# Computed density, mean nearest-neighbour distance and formation energy for crystals that contain zirconium

Below are the density, mean nearest-neighbour distance and formation energy of 13 crystals that contain zirconium, obtained from PBE calculations in VASP 6.6.1.

```
crystal                 density (g/cm³)  mean nearest-neighbour distance (Å)  formation energy (eV/atom)
ZrSiO4 (Pmmm)                       4.7                                 1.91                      -2.715
ZrHfTi2O8 (P422)                    6.4                                 1.93                      -3.240
ZrSi4N5 (R-3m)                      4.3                                 1.96                      -0.260
Zr2HfNbO8 (Pmm2)                    7.2                                 2.07                      -3.166
Zr2TiPb3O9 (P3m1)                   7.7                                 2.09                      -2.436
Zr5SnN8 (F-43m)                     5.9                                 2.14                      -1.241
Sr4ZrHf2NbO12 (I4/mmm)              6.4                                 2.22                      -3.196
ZrSi2Ge2C (P3m1)                    5.0                                 2.23                       0.153
Ba2Zr2N3F3 (P4mm)                   5.3                                 2.26                      -2.161
Ba4Zr5PbO15 (P4/mmm)                6.4                                 2.28                      -3.148
Ce3ZrO8 (Pm-3m)                     6.8                                 2.29                      -3.420
ZrSi (Pnma)                         5.6                                 2.61                      -0.945
Zr2HfTi4NbSi8 (Pmm2)                5.6                                 2.64                      -0.483
```

Ordered by density, the crystals fall roughly into the reverse order of formation energy. Compared with ZrHfTi2O8, Zr2TiPb3O9 has a higher density (7.7 g/cm³ against 6.4 g/cm³) but a higher formation energy (-2.436 eV/atom against -3.240 eV/atom), contrary to the trend. The lowest formation energy, -3.420 eV/atom, belongs to Ce3ZrO8, and the highest, 0.153 eV/atom, to ZrSi2Ge2C. Volumes from PBE tend to be slightly larger than measured ones, so the densities come out slightly too low.